# Data set: defect formation energy, maximum shift of a host atom and outward shift of the neighbours of point defects in crystals that contain tellurium

Included here are 10 point defects in crystals that contain tellurium, each with its defect formation energy, maximum shift of a host atom and outward shift of the neighbours. The calculations were carried out in CP2K 2026.2 at the LDA level.

```
crystal      crystal structure                                             defect  defect formation energy (eV)  max. shift of a host atom (Å)  mean outward shift of neighbours (Å)
GeBi2Sb2Te7               P3m1  Sb-on-Bi antisite (site 1 of 2), cell of 36 atoms                         0.195                           0.06                                 −0.05
Bi3TeSe2                  P3m1  Se-on-Bi antisite (site 6 of 6), cell of 36 atoms                         1.828                           0.09                                 −0.03
MoTeSe                   P-6m2                Mo-on-Te antisite, cell of 24 atoms                         3.970                           0.14                                 −0.14
TiSnTe2S2                 P3m1        Te vacancy (next to 3 Ti), cell of 23 atoms                         2.238                           0.18                                  0.16
ScGe2SbTe5                P3m1                       Sb vacancy, cell of 35 atoms                         1.257                           0.20                                 −0.10
GeBiSbTe4                  R3m                       Bi vacancy, cell of 27 atoms                         1.803                           0.27                                 −0.03
AgInTe2                  P-4m2                       Ag vacancy, cell of 31 atoms                         0.375                           0.27                                 −0.26
GeSb2Te2Se2                R3m  Sb-on-Te antisite (6-fold site), cell of 28 atoms                        −0.397                           0.29                                 −0.06
ZnCd5Te3Se3                 Cm         Cd vacancy (site 1 of 5), cell of 35 atoms                         2.540                           0.47                                 −0.24
CdHgTeSe                  Pmm2                Te-on-Hg antisite, cell of 32 atoms                         1.923                           0.48                                  0.09
```

The outward shift of the neighbours of a crystal here gives little indication of its maximum shift of a host atom. The Te vacancy in TiSnTe2S2 has the largest outward shift of the neighbours of all entries, at 0.16 Å. At the other end is the Ag vacancy in AgInTe2, with −0.26 Å. The pure elements serve as the source and sink of exchanged atoms, and all defects are neutral.